## Crystals that contain titanium: effective electron mass and minimum direct gap

We compute the effective electron mass and minimum direct gap of 9 crystals that contain titanium with LDA, using VASP, and collect the results in the table. The crystal structures stem from an earlier PBE relaxation. The formula alone fixes the mean atomic mass, so the calculations do not affect it.

```
crystal,electron mass (mₑ),mean atomic mass (u),minimum direct gap (eV)
Hf3Ti3N8 (Imm2),0.389,57,0.87
Sr2TiPbO6 (P4/mmm),0.189,53,0.79
ZrTi2Pb3O9 (P4mm),0.945,64,2.75
ZrTiSn2O6 (Pmm2),0.334,47,1.55
ZrHfTi2O8 (P2),0.719,41,2.71
Sr3Ti2SnO9 (P4/mmm),0.608,41,2.10
TiWO5 (Pmn2_1),0.790,45,1.63
Sr3Ti2PbO9 (P4/mmm),0.305,47,1.35
TiO2 (P3_121),1.159,27,3.29
```

Crystals with a larger effective electron mass mostly have a larger minimum direct gap as well. One exception involves Hf3Ti3N8 and ZrTiSn2O6. The effective electron mass of Hf3Ti3N8 is larger (0.389 mₑ against 0.334 mₑ), but its minimum direct gap is smaller (0.87 eV against 1.55 eV). At 1.159 mₑ, the effective electron mass of TiO2 exceeds that of every other crystal here, and at 0.189 mₑ, the effective electron mass of Sr2TiPbO6 falls below all the rest. Splitting the table, we find a mean effective electron mass of 0.367 mₑ for the 3 crystals that contain strontium and of 0.723 mₑ for all others. Such calculations cannot settle whether each crystal here can be made, and a few of them exist only on paper.